# Computed net spin moments per atom of crystals that contain bismuth

Calculations with PBE in GPAW gave net spin moments per atom for 14 crystals that contain bismuth. The table collects the results. These calculations start from structures relaxed with PBEsol. The mean atomic mass is not a calculated result. It follows from the formula.

| crystal | net moment per atom (μB) | mean atomic mass (u) |
|---|---|---|
| LaFeBi2O6 (R3) | 0.500 | 70.87 |
| FeBi (Cmcm) | 0.000 | 132.41 |
| RuBiO3 (cubic perovskite) | 0.187 | 71.61 |
| Mn2BiSbSe4I2 (Cm) | 1.000 | 101.03 |
| CaCoNiBi2 (I-4m2) | 0.200 | 115.13 |
| MnSnBiN (P3m1) | 0.959 | 99.16 |
| ScFe2BiO6 (P4/mmm) | 0.500 | 46.16 |
| FeBiI (Pmn2_1) | 0.578 | 130.58 |
| VBiTe4 (C2/m) | 0.221 | 128.39 |
| In2Co3Pd3Bi2 (Pmm2) | 0.265 | 114.37 |
| MnBiSe2I (C2/m) | 1.000 | 109.75 |
| BiFeO3 (R3c) | 0.000 | 62.56 |
| FeRuBi2O6 (R3) | 0.381 | 67.09 |
| TiAl2BiO6 (P4/mmm) | 0.100 | 40.68 |

The mean atomic mass does not follow the net spin moment per atom in any clear way here. The 3 crystals that contain manganese have a mean net spin moment per atom of 0.986 μB. For the others the mean is 0.267 μB.